**Minimum direct gaps of crystals of space group P2_1/c**

For 9 crystals of space group P2_1/c we calculated the minimum direct gaps with HSE06@PBE, running GPAW 26.7.0, and the results are summarised below. All structures were relaxed with PBEsol before these calculations. The mean atomic mass column is derived from the formula and is not a result of the runs.

<table>
<tr><th>crystal</th><th>minimum direct gap (eV)</th><th>mean atomic mass (u)</th></tr>
<tr><td>IrP2</td><td>2.2</td><td>84.72</td></tr>
<tr><td>CsInS3</td><td>3.1</td><td>68.78</td></tr>
<tr><td>PdPtSe2S2</td><td>1.6</td><td>87.26</td></tr>
<tr><td>TaNO</td><td>3.5</td><td>70.32</td></tr>
<tr><td>BaPS3</td><td>4.2</td><td>52.90</td></tr>
<tr><td>CsInSe3</td><td>2.4</td><td>96.93</td></tr>
<tr><td>CsInTe3</td><td>1.8</td><td>126.11</td></tr>
<tr><td>NbSbO4</td><td>3.5</td><td>46.44</td></tr>
<tr><td>KHSO4</td><td>7.5</td><td>19.45</td></tr>
</table>

KHSO4 has the largest minimum direct gap in the table (7.5 eV), and PdPtSe2S2 the smallest minimum direct gap (1.6 eV). The mean atomic mass generally runs against the minimum direct gap: where one is larger, the other is usually lower. Compare TaNO and CsInS3: 3.5 eV against 3.1 eV for the minimum direct gap, but 70.32 u against 68.78 u for the mean atomic mass, so the mean atomic mass of TaNO is higher despite its larger minimum direct gap. The 3 crystals that contain oxygen have a mean minimum direct gap of 4.8 eV, against 2.6 eV for the rest.